For 13 crystals of three elements, density, formation energy and volume per atom were calculated with PBE in GPAW 26.7.0 and are tabulated below. The column of mean atomic mass follows directly from each formula.

\begin{tabular}{lrrrrr}
\hline
crystal & structure & mean atomic mass (u) & density (g/cm³) & formation energy (eV/atom) & volume per atom (Å³) \\
\hline
HfGeO4 & I4\_1/a & 52.52 & 8.2 & -2.5351 & 10.667 \\
ZrGeO4 & Pc & 37.98 & 5.8 & -2.4862 & 10.850 \\
NbBiO4 & Pnna & 60.98 & 7.0 & -2.1339 & 14.421 \\
HfPbO4 & Cmmm & 74.95 & 9.1 & -2.1250 & 13.702 \\
Zr3HfN4 & Pm-3m & 63.52 & 8.8 & -1.7445 & 11.977 \\
NaNbS2 & P6\_3/mmc & 45.00 & 4.1 & -1.2581 & 18.030 \\
LaGa2Pd2 & P4/nmm & 98.24 & 8.1 & -0.8311 & 20.026 \\
Hf6TaSi7 & C2/m & 103.46 & 9.1 & -0.4914 & 18.952 \\
ZnSnS3 & R3c & 56.05 & 4.5 & -0.4029 & 20.688 \\
ZrCu2Au & Heusler & 103.82 & 11.0 & -0.2878 & 15.726 \\
SrAl3Ga & Cmme & 47.66 & 3.5 & -0.2642 & 22.455 \\
AlCuTe2 & R-3m & 86.43 & 6.3 & -0.1475 & 22.706 \\
OsBC & P6\_3mc & 71.02 & 13.4 & 0.4901 & 8.816 \\
\hline
\end{tabular}

The density is highest for OsBC, at 13.4 g/cm³, and lowest for SrAl3Ga, at 3.5 g/cm³. Density and mean atomic mass tend to increase together across the table. Compared with AlCuTe2, HfGeO4 has a higher density, 8.2 g/cm³ against 6.3 g/cm³, but a lower mean atomic mass, 52.52 u against 86.43 u. Despite heavier atoms, AlCuTe2 falls below HfGeO4 in density since its volume per atom, 22.706 Å³, is larger than 10.667 Å³. OsBC and LaGa2Pd2 also deviate, since OsBC has the higher density (13.4 g/cm³ vs. 8.1 g/cm³) but the lower mean atomic mass (71.02 u vs. 98.24 u). The lower density of LaGa2Pd2 relative to OsBC, despite heavier atoms, follows from its larger volume per atom: 20.026 Å³ against 8.816 Å³. Similar density (8.2 g/cm³ for HfGeO4, 8.1 g/cm³ for LaGa2Pd2) does not imply similar mean atomic mass here: 52.52 u against 98.24 u.